For 13 crystals of space group P-3m1 that contain silver, the volume per atom and formation energy were calculated with PBEsol in the unnamed code. The values are collected in the following table. The mean atomic mass in the table is not a calculated result but follows directly from the chemical formula.

| crystal | volume per atom (Å³) | formation energy (eV/atom) | mean atomic mass (u) |
|---|---|---|---|
| Ag2AuI3 | 26.422 | -0.171 | 132 |
| AgPtBi2 | 23.845 | -0.146 | 180 |
| Ag2AuBr3 | 22.773 | -0.193 | 109 |
| In3Ag2 | 22.260 | 0.004 | 112 |
| In2AgAu2 | 20.647 | -0.174 | 146 |
| Ag2AuCl3 | 20.206 | -0.204 | 87 |
| CoCu2Ag3Sn6 | 19.909 | -0.017 | 102 |
| TiAgS2 | 16.699 | -0.931 | 55 |
| Al6NiAg3 | 16.395 | -0.142 | 54 |
| HfAg2PbO4 | 15.985 | -1.250 | 83 |
| Al6Ni3Ag | 14.427 | -0.452 | 45 |
| AlGaAg2O4 | 11.431 | -1.651 | 47 |
| Li2AgHF2 | 9.971 | -1.403 | 27 |

The formation energy and the volume per atom tend to rise together: where the formation energy is higher, the volume per atom is mostly larger too. CoCu2Ag3Sn6 and Ag2AuBr3 run against this tendency. CoCu2Ag3Sn6 has the higher formation energy of the two (-0.017 eV/atom and -0.193 eV/atom), while its volume per atom is smaller (19.909 Å³ and 22.773 Å³).